# Calculated electron affinity, minimum direct gap and ionisation energy of films with (11-20) faces that contain phosphorus

The table below lists the electron affinity, minimum direct gap and ionisation energy of 18 films with (11-20) faces that contain phosphorus, all calculated with PBE in GPAW 26.7.0. The structures used here are not relaxed with the present method but had been relaxed earlier with PBEsol.

| crystal | crystal structure | film | electron affinity (eV) | minimum direct gap (eV) | ionisation energy (eV) |
|---|---|---|---|---|---|
| RbBa2PCl2(11-20) | P-6m2 | 4.5 Å | 1.92 | 1.11 | 3.0 |
| RbTiPBr2(11-20) | P-6m2 | 4.2 Å | 2.68 | 0.58 | 3.3 |
| Cd2PI(11-20) | P3m1 | 4.3 Å | 3.18 | 2.70 | 5.6 |
| Al2PN(11-20) | R3m | 3.4 Å | 3.21 | 2.85 | 5.9 |
| Mg3P2(11-20) | P-3m1 | 8.3 Å | 3.39 | 0.95 | 4.3 |
| In2TlP3(11-20) | P3m1 | 4.2 Å | 3.52 | 1.83 | 5.2 |
| Zn2PI(11-20) | R3m | 6.0 Å | 3.53 | 2.11 | 5.6 |
| Al2InP3(11-20) | P3m1 | 4.0 Å | 3.56 | 2.30 | 5.7 |
| GaInP2(11-20) | R3m | 4.0 Å | 3.66 | 2.05 | 5.5 |
| GaP(11-20) | wurtzite | 3.8 Å | 3.66 | 2.08 | 5.7 |
| GaInAsP(11-20) | – | 8 Å, As at the surface | 3.74 | 1.48 | 5.2 |
| CaCdGeP2(11-20) | P6_3mc | 4.0 Å | 3.79 | 0.71 | 4.4 |
| Al2GaInP4(11-20) | P3m1 | 9.8 Å | 3.80 | 1.74 | 5.4 |
| B2PN(11-20) | P3m1 | 8.6 Å | 3.90 | 0.94 | 4.7 |
| B3PN2(11-20) | P3m1 | 5.5 Å | 3.96 | 1.10 | 5.1 |
| Al4Ga2Sb3P3(11-20) | – | 9 Å, P at the surface | 4.36 | 0.67 | 5.0 |
| InBP2(11-20) | P3m1 | 3.6 Å | 4.40 | 0.87 | 5.3 |
| In2SbP(11-20) | R3m | 6.5 Å | 4.40 | 0.56 | 4.7 |

As a broad tendency, the crystals with the larger minimum direct gap are also those with the higher ionisation energy, but the tendency admits exceptions. RbBa2PCl2(11-20) is an exception: its minimum direct gap is larger than that of Al4Ga2Sb3P3(11-20) (1.11 eV against 0.67 eV), yet its ionisation energy is lower, 3.0 eV against 5.0 eV. Another departure concerns B3PN2(11-20) and InBP2(11-20). Although B3PN2(11-20) has the larger minimum direct gap of the two, 1.10 eV as opposed to 0.87 eV, it shows the lower ionisation energy: 5.1 eV against 5.3 eV for InBP2(11-20). Of all the crystals in the table, Al2PN(11-20) has the largest minimum direct gap, 2.85 eV, and In2SbP(11-20) the smallest, 0.56 eV.